### Computed formation energy, volume per atom and density for crystals of space group P6/mmm

The table below lists the formation energy, volume per atom and density of 14 crystals of space group P6/mmm, calculated at the r2SCAN level with the unnamed plane-wave code. Unlike the other columns, the mean atomic mass was obtained from the formula rather than from the calculations.

```
crystal   formation energy (eV/atom)  volume per atom (Å³)  mean atomic mass (u)  density (g/cm³)
Pb2Bi                          0.130                 31.26                 207.8           11.037
Cd2Bi                          0.164                 26.37                 144.6            9.104
Zn2Bi                          0.218                 21.29                 113.2            8.835
LaGa3Pd2                      -0.806                 18.33                  93.5            8.469
GaRu3Ge2                       0.021                 16.55                  86.4            8.666
NbSi2                         -0.028                 14.55                  49.7            5.673
YCu5                          -0.200                 14.54                  67.8            7.740
Cu3W4                          0.323                 13.87                 132.3           15.838
ZrCo6Ge6                      -0.197                 12.91                  67.7            8.713
HfCo6Ge6                      -0.172                 12.83                  74.5            9.636
VCo6Ge6                       -0.067                 12.79                  64.6            8.393
TiCo6Ge6                      -0.156                 12.60                  64.4            8.486
TiNbB4                        -0.954                  8.86                  30.7            5.747
WB2                           -0.050                  8.75                  68.5           13.003
```

A higher density is mostly found in crystals whose mean atomic mass is also higher. For Zn2Bi and WB2 the tendency does not hold. With 113.2 u, the mean atomic mass of Zn2Bi is higher than the 68.5 u of WB2, yet its density, 8.835 g/cm³, is lower than 13.003 g/cm³.

The volume per atom accounts for the order of the densities. With 21.29 Å³ against 8.75 Å³, the atoms of Zn2Bi occupy more space than those of WB2, which makes Zn2Bi the less dense crystal despite its heavier atoms. The density is highest for Cu3W4 (15.838 g/cm³) and lowest for NbSi2 (5.673 g/cm³). Replacing one element by its heavier group neighbour raises the density at each step of the series TiCo6Ge6 8.486 g/cm³, ZrCo6Ge6 8.713 g/cm³, HfCo6Ge6 9.636 g/cm³. YCu5 and WB2 are almost equal in mean atomic mass, at 67.8 u and 68.5 u, but their densities of 7.740 g/cm³ and 13.003 g/cm³ are clearly distinct.